## Calculated distance to the site's neighbours and change in volume per atom of point defects in crystals that contain aluminium

The table lists 11 point defects in crystals that contain aluminium with their distance to the site's neighbours and change in volume per atom. All values were calculated with PBEsol in VASP.

| crystal | crystal structure | defect | mean distance to neighbours (Å) | change in volume (%) |
|---|---|---|---|---|
| AlGa3Sb4 | Amm2 | 8.33% Pb | 2.922 | 2.5 |
| Al5Rh2 | P6_3/mmc | Ir-doped, cell of 28 atoms | 2.527 | 0.4 |
| GaAlP2 | Cm | 25% Ni | 2.191 | -3.2 |
| TiAl4Cu | I4/mmm | Ni-doped, cell of 24 atoms | 2.611 | -0.6 |
| Al2AsP | R3m | S-doped, +1.5% biaxial strain in the (0001) plane, cell of 28 atoms | 2.447 | -1.0 |
| Ga3AlN4 | P-43m | 8.33% Sn | 2.093 | 2.9 |
| Al2Ru | Fddd | Zn-doped, cell of 24 atoms | 2.634 | -0.2 |
| AlNiCu2 | P2/m | 6.25% Au, +3.6% biaxial strain in the (010) plane | 2.647 | 0.9 |
| AlCuO2 | P6_3/mmc | Hg-doped, −1% biaxial strain in the (0001) plane, cell of 32 atoms | 2.143 | 1.5 |
| AlBAs2 | P3m1 | Ge-doped, cell of 36 atoms | 2.402 | -0.1 |
| InAlSb2 | P3m1 | Sn-doped, cell of 36 atoms | 2.694 | -0.1 |

Knowing the distance to the site's neighbours of a crystal here gives no clear hint about its change in volume per atom. Ga3AlN4 with 8.33% Sn has the largest change in volume per atom, with 2.9 %. GaAlP2 with 25% Ni has the smallest, with -3.2 %.